Elemental crystals and their calculated volume per atom and density

Using the unnamed code at the r2SCAN level, the volume per atom and density were computed for 8 elemental crystals, and the table below reports them.

```
crystal      volume per atom (Å³)  density (g/cm³)
Bi (R-3m)                   36.44              9.5
Y (I4/mmm)                  32.89              4.5
Br (hcp)                    27.54              4.8
Mg (P6/mmm)                 24.95              1.6
Zr (R-3m)                   23.61              6.4
Mg (P3_121)                 22.54              1.8
Re (R-3m)                   14.85             20.8
C (Cm)                       9.30              2.1
```

Sorting the table by density does not bring the volume per atom into any recognisable order. To convert between these quantities, the workflow uses the relation that density equals the mean atomic mass divided by the volume per atom, where a mass in u and a volume in Å³ give g/cm³ after multiplication by 1.6605. Of the crystals in the table, Bi has the largest volume per atom, at 36.44 Å³, and C the smallest volume per atom, at 9.30 Å³.